This section reports calculated density of states near the Fermi level and net spin moment per atom for 10 films with (100) faces. All values come from r2SCAN calculations carried out in the unnamed plane-wave code. Each structure had already been relaxed with PBEsol, and these calculations were performed on the resulting geometries.

```
crystal        crystal structure                    film  DOS within 0.2 eV of the Fermi level (states/eV per atom)  net moment per atom (μB)
ThFe2Si2(100)             I4/mmm                   4.0 Å                                                       0.58                     0.529
VO2(100)                P4_2/mnm                  11.3 Å                                                       0.33                     0.333
FeCoB2(100)                I-4m2                   7.3 Å                                                       0.50                     0.577
CoRuSiGe(100)               P2_1                   9.2 Å                                                       0.49                     0.108
Mn2Fe2Co(100)               C2/m                  17.2 Å                                                       0.74                     2.213
Fe2Ni(100)                  C2/m                  18.4 Å                                                       0.68                     2.059
ThCo2Si2(100)             I4/mmm                   4.0 Å                                                       0.42                     0.000
MnP(100)                       –  10 Å, P at the surface                                                       0.49                     1.109
CaMnBi2(100)              P4/nmm                   6.8 Å                                                       0.60                     0.795
FeNi(100)                     C2                   8.1 Å                                                       0.64                     1.787
```

The density of states near the Fermi level ranges from 0.33 states/eV per atom for VO2(100) up to 0.74 states/eV per atom for Mn2Fe2Co(100). Taken as a whole, the table suggests that a larger net spin moment per atom usually accompanies a higher density of states near the Fermi level. ThFe2Si2(100) and MnP(100) illustrate an exception: the density of states near the Fermi level of ThFe2Si2(100) (0.58 states/eV per atom) is higher than that of MnP(100) (0.49 states/eV per atom), but the net spin moment per atom of ThFe2Si2(100) (0.529 μB) is smaller than that of MnP(100) (1.109 μB). A mean density of states near the Fermi level of 0.63 states/eV per atom is found for the 5 crystals that contain iron, and one of 0.47 states/eV per atom for those that do not.